### Computed elastic constant C44, maximum zone-centre phonon frequency without LO shift and formation energy for crystals that contain indium

The table lists elastic constant C44, maximum zone-centre phonon frequency without LO shift and formation energy for 12 crystals that contain indium. We compute all values with PBE in CP2K.

```
crystal            C44 (GPa)  max. phonon at Γ, no LO shift (cm⁻¹)  formation energy (eV/atom)
InBSbP (R3m)            35.9                                669.26                        0.12
ScInO3 (R3c)            65.5                                605.66                       -2.50
GaInN2 (P-4m2)          98.4                                587.71                       -0.15
YScInN3 (P3m1)          78.0                                574.06                       -1.12
Al3Ga2InP6 (P31m)       37.2                                414.56                       -0.51
AlIn2AsP2 (I-4m2)       41.6                                386.58                       -0.35
SrIn2Si2 (I4/mmm)       20.8                                370.24                       -0.06
GaIn5P6 (P31m)          28.0                                332.79                       -0.29
In2AsP (R3m)            24.4                                289.22                       -0.25
InSb (wurtzite)         15.7                                168.17                       -0.13
InAuSn2 (P-3m1)         12.9                                123.00                       -0.05
In2ICl (P4/mmm)          2.9                                 78.12                       -0.72
```

- Among these crystals, GaInN2 shows the highest elastic constant C44 (98.4 GPa), while In2ICl shows the lowest (2.9 GPa).
- The table shows the elastic constant C44 mostly following the maximum zone-centre phonon frequency without LO shift: higher maximum zone-centre phonon frequency without LO shift, higher elastic constant C44.
- Compare InBSbP with YScInN3: the maximum zone-centre phonon frequency without LO shift of InBSbP is higher (669.26 cm⁻¹ against 574.06 cm⁻¹), and still its elastic constant C44 is lower, at 35.9 GPa against 78.0 GPa.